## The mean nearest-neighbour distance, elastic constant C44 and band gap of crystals with the cubic perovskite structure

We computed the mean nearest-neighbour distance, elastic constant C44 and band gap of 10 crystals with the cubic perovskite structure at the r2SCAN level in VASP, and the table gathers the values.

| crystal | mean nearest-neighbour distance (Å) | C44 (GPa) | band gap (eV) |
|---|---|---|---|
| LaAlO3 | 2.05 | 171 | 4.0 |
| BaFeO3 | 2.13 | 121 | 0.0 |
| CsNbO3 | 2.23 | 120 | 1.7 |
| BaMoO3 | 2.19 | 93 | 0.0 |
| AlGaO3 | 1.96 | 71 | 0.0 |
| RbBiO3 | 2.31 | 63 | 0.0 |
| MgAgF3 | 2.11 | 38 | 2.6 |
| CsCaF3 | 2.45 | 25 | 8.0 |
| KCdF3 | 2.38 | 14 | 3.8 |
| RbCdBr3 | 2.98 | 11 | 1.5 |

Of all the entries, LaAlO3 reaches the highest elastic constant C44 (171 GPa), while RbCdBr3 has the lowest elastic constant C44 (11 GPa). On the whole, the mean nearest-neighbour distance falls as the elastic constant C44 rises. One departure concerns BaFeO3 and AlGaO3. With 121 GPa, BaFeO3 has a higher elastic constant C44 than AlGaO3 with 71 GPa, but its mean nearest-neighbour distance is larger: 2.13 Å compared with 1.96 Å. A second exception is CsNbO3, which has a higher elastic constant C44 than MgAgF3 (120 GPa against 38 GPa), yet its mean nearest-neighbour distance is larger than that of MgAgF3 (2.23 Å against 2.11 Å). Splitting the table, we find a mean elastic constant C44 of 106 GPa for the 6 crystals that contain oxygen and of 22 GPa for all others.